**Computed values for crystals of space group P3m1 that contain sulfur: formation energy, lattice parameter a, effective hole mass and band gap**

We look at 7 crystals of space group P3m1 that contain sulfur in this table. The columns hold the formation energy, lattice parameter a, effective hole mass and band gap. Every value was calculated with CP2K using optB88-vdW.

| crystal | formation energy (eV/atom) | a (Å) | hole mass (mₑ) | band gap (eV) |
|---|---|---|---|---|
| Zn3Cd3Se5S | −0.6788 | 4.18 | 0.225 | 0.58 |
| Zn3HgSeS3 | −0.7164 | 3.99 | 0.267 | 0.56 |
| Zn3CdSeS3 | −0.8520 | 3.98 | 0.324 | 1.16 |
| Al4TeSeS2 | −0.8794 | 3.78 | 0.319 | 0.63 |
| WMoSeS3 | −0.9735 | 3.23 | 0.790 | 0.88 |
| BaTiS3 | −1.5957 | 4.38 | 0.971 | 0.67 |
| BaZrS3 | −1.8705 | 4.53 | 0.944 | 1.21 |

Now compare band gap and formation energy. Crystals with a larger band gap mostly have a lower formation energy. This is a tendency, not a strict rule. The trend does not hold for every pair. Compare Zn3CdSeS3 with BaTiS3. The band gap of Zn3CdSeS3 is 1.16 eV, that of BaTiS3 is 0.67 eV. But the formation energy of Zn3CdSeS3 is higher, at −0.8520 eV/atom against −1.5957 eV/atom. For BaZrS3 the band gap is 1.21 eV. No crystal in the table goes above that. For Zn3HgSeS3 it is 0.56 eV, and none goes below.